**Computed density and volume per atom for crystals that contain rubidium**

For 14 crystals that contain rubidium I ran PBE+D3 calculations in CP2K 2026.2 to get the density and volume per atom. The values are in the table.

```
crystal,structure,density (g/cm³),volume per atom (Å³)
Rb5PH2,P4/mmm,2.484,38.5
RbBi2,cubic Laves,7.391,37.7
RbPbI2Br,P4/mmm,4.387,47.4
RbNa3F4,Cmmm,3.120,15.3
Rb2SnCl6,Fm-3m,3.030,30.6
RbNaTe,half-Heusler,3.012,43.4
Rb2SnI6,Fm-3m,4.261,45.5
RbCu4S3,P4/mmm,5.043,17.9
CsRbF2,R-3m,4.085,26.1
CsRbCl2,R-3m,2.865,41.9
CsRbCaZnBr6,F-43m,3.998,33.4
CsRbBr2,R-3m,3.263,48.1
CsRb3Br2Cl2,I4/mmm,2.982,43.2
Cs3RbBr2Cl2,I4/mmm,3.152,47.1
```

The density runs from 2.484 g/cm³ for Rb5PH2 up to 7.391 g/cm³ for RbBi2. Sorting by the volume per atom does not bring the density into any recognisable order. The density follows from two numbers, the mean atomic mass in u and the volume per atom in Å³. Dividing the first by the second and multiplying by 1.6605 gives g/cm³. Averaged over the 4 crystals that contain chlorine, the density is 3.007 g/cm³. For the rest it is 4.104 g/cm³. Replacing one element by the next in its group, CsRbF2 4.085 g/cm³, CsRbCl2 2.865 g/cm³, CsRbBr2 3.263 g/cm³, changes the density without a consistent direction.